## Comparing sheets that contain copper by energy above the bulk and work function

The table below lists the energy above the bulk and work function of 8 sheets that contain copper. All values were calculated with PBE+D3(BJ) in Quantum ESPRESSO.

```
crystal             form  energy above the bulk (J/m²)  work function (eV)
Mg3CuCl8    single layer                         0.206                6.78
CuCl2           4 layers                         0.230                6.48
Sr2CuI2O2       3 layers                         0.349                5.92
Ca2CuBr2O2      2 layers                         0.354                5.47
CuSe            2 layers                         0.818                5.45
CuSnO2      single layer                         0.358                5.02
GaCuI4          2 layers                         0.274                4.97
CuTe            4 layers                         0.739                4.42
```

At 6.78 eV, the work function of Mg3CuCl8 is the largest in this set, while CuTe has the smallest work function, 4.42 eV. The energy above the bulk mostly runs against the work function, so that a larger work function tends to come with a lower energy above the bulk. This does not hold for Ca2CuBr2O2 and GaCuI4. Although Ca2CuBr2O2 has the larger work function of the two (5.47 eV against 4.97 eV), its energy above the bulk is higher, at 0.354 J/m² against 0.274 J/m².